**Calculated minimum direct gap, formation energy and mean nearest-neighbour distance for crystals that contain titanium**

Calculated minimum direct gap, formation energy and mean nearest-neighbour distance of 14 crystals that contain titanium are collected in the table. All values were obtained with r2SCAN in VASP 6.6.1.

```
crystal            structure  minimum direct gap (eV)  formation energy (eV/atom)  mean nearest-neighbour distance (Å)
TiGaAu          half-Heusler                      1.1                      -0.482                                2.620
TiSnBr6                Fm-3m                      1.5                      -1.143                                2.565
TiSeS             I2_12_12_1                      1.7                      -1.148                                2.314
Hf2Ti2SeS7                Cm                      0.3                      -1.619                                2.434
CdTiO3      cubic perovskite                      1.3                      -2.383                                2.085
ZrTiGe2O6               I4mm                      3.0                      -2.389                                1.951
TiAl2PbO6              I-42m                      1.5                      -2.642                                1.970
Sr3Ti2SnO9            P4/mmm                      2.7                      -3.151                                2.125
La2TiZnO6                R-3                      3.5                      -3.318                                2.056
Hf2TiSiO8                 Pm                      2.4                      -3.408                                1.919
ZrTiO4                 I-4m2                      2.9                      -3.519                                1.986
HfTiO4              I4_1/amd                      4.0                      -3.527                                1.848
ZrHfTi2O8               C222                      2.7                      -3.571                                1.985
Y4HfTi3O14              R-3m                      3.5                      -3.763                                2.031
```

Where the mean nearest-neighbour distance is larger, the formation energy is usually higher too. Y4HfTi3O14 departs from this trend. Its mean nearest-neighbour distance is larger than that of ZrTiGe2O6 (2.031 Å against 1.951 Å), yet its formation energy is lower (-3.763 eV/atom against -2.389 eV/atom). TiGaAu has the largest mean nearest-neighbour distance in the table, and HfTiO4 has the smallest mean nearest-neighbour distance.